Results for crystals that contain scandium: density, maximum zone-centre phonon frequency without LO shift and volume per atom

The table lists the density, maximum zone-centre phonon frequency without LO shift and volume per atom of 14 crystals that contain scandium, which we calculate with PET-OMat-S in UPET.

| crystal | structure | density (g/cm³) | max. phonon at Γ, no LO shift (cm⁻¹) | volume per atom (Å³) |
|---|---|---|---|---|
| Sc2AlIn2BN6 | Cm | 4.9 | 826.6 | 12.4 |
| Ca2ScSbO6 | P4/mmm | 4.3 | 778.6 | 13.1 |
| LaYSc2O6 | I-42m | 5.3 | 754.5 | 13.0 |
| ScAlN2 | R3m | 3.3 | 679.0 | 12.7 |
| Y2Sc3N5 | R-3m | 5.0 | 594.4 | 12.8 |
| La2ScFeO6 | Pm | 5.0 | 592.5 | 15.8 |
| Y2ScInN4 | P2/m | 6.0 | 559.9 | 13.5 |
| Sc3Al3Ga2Ir | P-62m | 5.7 | 359.0 | 17.8 |
| ScNbGe4 | I422 | 6.1 | 318.4 | 19.3 |
| ScNbGe2 | Amm2 | 6.5 | 274.2 | 18.2 |
| Sc2NbVGa4Sb4 | C222 | 6.9 | 255.2 | 20.0 |
| GdScIr4 | F-43m | 15.2 | 227.0 | 17.6 |
| ScPd3 | Cu3Au type | 9.4 | 196.2 | 16.1 |
| Sc2TlBi3 | P-6m2 | 8.1 | 186.2 | 31.3 |

The maximum zone-centre phonon frequency without LO shift is highest for Sc2AlIn2BN6, at 826.6 cm⁻¹, and lowest for Sc2TlBi3, at 186.2 cm⁻¹. Sorting the rows by density shows that the maximum zone-centre phonon frequency without LO shift mostly drops along the way, so a higher density tends to mean a lower maximum zone-centre phonon frequency without LO shift.

The tendency does not hold for Sc2AlIn2BN6 and ScAlN2. Although Sc2AlIn2BN6 has the higher density of the two, 4.9 g/cm³ against 3.3 g/cm³, its maximum zone-centre phonon frequency without LO shift of 826.6 cm⁻¹ is higher than the 679.0 cm⁻¹ of ScAlN2. Averaged over the 3 crystals that contain oxygen, the maximum zone-centre phonon frequency without LO shift is 708.5 cm⁻¹, against 406.9 cm⁻¹ for the remaining crystals.